Calculated density of states near the Fermi level and work function of films that contain aluminium

The table below lists the density of states near the Fermi level and work function of 13 films that contain aluminium, calculated with PBEsol in VASP 6.6.1. All calculations use structures relaxed beforehand with PBE.

\begin{tabular}{lrrrr}
\hline
crystal & crystal structure & film & DOS within 0.2 eV of the Fermi level (states/eV per atom) & work function (eV) \\
\hline
TiAlAgRu(110) & F-43m & 8.9 Å & 0.845 & 4.53 \\
Al3Ru5Ge2(110) & – & 11 Å, Ge at the surface & 0.824 & 4.77 \\
NbAlRu2(110) & Heusler & 6.6 Å & 0.811 & 4.62 \\
ZrAl3(100) & I4/mmm & 7.9 Å & 0.688 & 4.24 \\
LaAl3Au(100) & I4mm & 8.8 Å & 0.650 & 4.07 \\
TiTaAl4(010) & Amm2 & 5.9 Å & 0.646 & 4.36 \\
VAl3(100) & I4/mmm & 7.5 Å & 0.640 & 4.51 \\
Al6CuPt2(10-10) & P-3m1 & 3.6 Å & 0.622 & 4.28 \\
Al2CoRh(110) & P4/mmm & 8.3 Å & 0.569 & 4.94 \\
Al2Ni(001) & Immm & 8.0 Å & 0.568 & 4.16 \\
AlNi(110) & CsCl type & 10.2 Å & 0.490 & 4.84 \\
TiAl2(010) & Cmmm & 6.1 Å & 0.445 & 4.31 \\
GaAlSb2(010) & Cm & 8.2 Å & 0.333 & 4.47 \\
\hline
\end{tabular}

The density of states near the Fermi level ranges from 0.333 states/eV per atom for GaAlSb2(010) to 0.845 states/eV per atom for TiAlAgRu(110). The density of states near the Fermi level and the work function show no clear relation in this table.